## Crystals of space group Pmm2: mean nearest-neighbour distance and density of states near the Fermi level

All mean nearest-neighbour distance and density of states near the Fermi level values in the following table come from PBE calculations in the unnamed code. The table covers 8 crystals of space group Pmm2.

```
crystal	mean nearest-neighbour distance (Å)	DOS within 0.2 eV of the Fermi level (states/eV per atom)
LiZrNbCo	2.601	0.97
Hf2TiVSi4	2.630	0.65
Pt2SiGe	2.530	0.54
TaGeSnC	2.257	0.54
Pd2SiGe	2.516	0.42
SiGe2C	2.081	0.23
Si2GeC	2.097	0.13
TiSnPb2S6	2.469	0.11
```

I see a tendency for mean nearest-neighbour distance and density of states near the Fermi level to go up together, with some exceptions. Compare TiSnPb2S6 with SiGe2C: with mean nearest-neighbour distance values of 2.469 Å and 2.081 Å, the mean nearest-neighbour distance of TiSnPb2S6 is larger. Its density of states near the Fermi level, however, is lower, at 0.11 states/eV per atom against 0.23 states/eV per atom.